### Computed volume per atom, minimum optical phonon frequency and band gap of crystals that contain selenium

For 14 crystals that contain selenium, the table gives the volume per atom, minimum optical phonon frequency and band gap. These values come from calculations with HSE06+D3, carried out in VASP.

| crystal | structure | volume per atom (Å³) | min. optical phonon at Γ (cm⁻¹) | band gap (eV) |
|---|---|---|---|---|
| MoSe2 | R3m | 20.1 | 178 | 1.5 |
| SnSe2 | CdI2 type | 26.7 | 118 | 1.5 |
| HfSe2 | CdI2 type | 25.5 | 105 | 1.1 |
| SeCO | R3m | 25.6 | 77 | 5.3 |
| Zr3SeS5 | R3 | 23.7 | 66 | 1.7 |
| GaSe | R3m | 25.0 | 59 | 1.9 |
| InSe | R3m | 30.1 | 40 | 1.2 |
| MgAl2Se4 | R-3m | 24.1 | 39 | 2.2 |
| Mg2Al2Se5 | P-3m1 | 23.2 | 35 | 2.2 |
| MgGa2Se4 | R-3m | 24.3 | 33 | 1.3 |
| Al2Cd2Se5 | P-3m1 | 24.5 | 32 | 1.3 |
| MoSe2 | P6_3/mmc | 20.1 | 23 | 1.4 |
| SeC | Pnma | 32.9 | -26 | 4.2 |
| Zn2Al2Se5 | P-3m1 | 22.4 | -63 | 1.3 |

Knowing the minimum optical phonon frequency of a crystal in this table tells us little about its volume per atom. No crystal in the table exceeds MoSe2 (R3m) in minimum optical phonon frequency, which reaches 178 cm⁻¹ there, and none falls below Zn2Al2Se5, at -63 cm⁻¹. Grouping by whether they contain aluminium, we find a mean minimum optical phonon frequency of 11 cm⁻¹ for the 4 that do and 67 cm⁻¹ for those that do not. If we look down the frequency column and find a negative number, we should take it as an imaginary frequency. That is the sign that the structure would not remain stable in this arrangement.